Below are the change in volume per atom, density of states near the Fermi level and distance to the site's neighbours of 10 point defects in crystals that contain oxygen. Every value was computed with PBEsol using Quantum ESPRESSO.

```
crystal      crystal structure                                                              defect  change in volume (%)  DOS within 0.4 eV of the Fermi level (states/eV per atom)  mean distance to neighbours (Å)
Ca3Cu2Cl2O4             I4/mmm                                                               25% P                 16.68                                                        0.3                            2.214
RuO2                    rutile                                                            12.5% Bi                  5.34                                                        0.6                            2.172
ReO3                    P6_322                    25% Nb, +1.5% biaxial strain in the (0001) plane                  1.84                                                        0.2                            1.972
ZrTiNO                     R3m                                                              25% Nb                  1.66                                                        0.4                            2.216
Ba2TaSnO6               P4/mmm                                                             16.7% H                  1.41                                                        0.2                            2.124
Sr2ZrRuO6                 I4/m                                                             8.33% F                  0.98                                                        0.3                            2.142
Ti3NbO8                   Cmmm                                                             12.5% N                  0.59                                                        0.0                            1.930
SrLaCuO4                  I4mm                                                               25% N                  0.30                                                        0.4                            2.144
Sr2TiNbO6               P4/mmm                                                             8.33% N                  0.15                                                        0.1                            1.941
IrRuO4                    Cmmm  N-doped, −1.5% biaxial strain in the (100) plane, cell of 24 atoms                  0.08                                                        0.5                            1.904
```

Of all the entries, ZrTiNO with 25% Nb comes out with the largest distance to the site's neighbours (2.216 Å) and N-doped IrRuO4 with the smallest distance to the site's neighbours (1.904 Å). There is a general tendency here: where the change in volume per atom is larger, the distance to the site's neighbours is usually larger as well. Comparing ReO3 with 25% Nb and SrLaCuO4 with 25% N shows an exception. The change in volume per atom is larger for ReO3 with 25% Nb (1.84 %) than for SrLaCuO4 with 25% N (0.30 %). The distance to the site's neighbours, however, is smaller for ReO3 with 25% Nb (1.972 Å) than for SrLaCuO4 with 25% N (2.144 Å).